### Table: layer spacing and mean nearest-neighbour distance of sheets that contain tungsten

We look at 12 sheets that contain tungsten. Their layer spacing and mean nearest-neighbour distance were calculated with PBE+D3(BJ). The code was VASP.

<table>
<tr><th>crystal</th><th>form</th><th>layer spacing (Å)</th><th>mean nearest-neighbour distance (Å)</th></tr>
<tr><td>NbWN2Cl2</td><td>2 layers</td><td>5.59</td><td>2.18</td></tr>
<tr><td>WS2</td><td>5 layers</td><td>6.05</td><td>2.41</td></tr>
<tr><td>WMoS4</td><td>3 layers</td><td>6.07</td><td>2.40</td></tr>
<tr><td>WMoSeS3</td><td>2 layers</td><td>6.14</td><td>2.42</td></tr>
<tr><td>WPBr</td><td>5 layers</td><td>6.16</td><td>2.50</td></tr>
<tr><td>ReW3Se2S6</td><td>2 layers</td><td>6.17</td><td>2.42</td></tr>
<tr><td>WSeS</td><td>5 layers</td><td>6.20</td><td>2.45</td></tr>
<tr><td>W5Se4S6</td><td>2 layers</td><td>6.26</td><td>2.44</td></tr>
<tr><td>WMo2Se3S3</td><td>2 layers</td><td>6.26</td><td>2.44</td></tr>
<tr><td>W2Se3S</td><td>2 layers</td><td>6.30</td><td>2.47</td></tr>
<tr><td>WMo2Se6</td><td>2 layers</td><td>6.38</td><td>2.53</td></tr>
<tr><td>WSe2</td><td>turned 180°, Se over a hollow</td><td>6.50</td><td>2.54</td></tr>
</table>

Crystals with a larger mean nearest-neighbour distance mostly have a larger layer spacing as well. Compare WPBr with W5Se4S6. WPBr has the larger mean nearest-neighbour distance: 2.50 Å against 2.44 Å. Its layer spacing is smaller, though: 6.16 Å against 6.26 Å. WSe2 has the largest mean nearest-neighbour distance, at 2.54 Å. NbWN2Cl2 has the smallest, at 2.18 Å.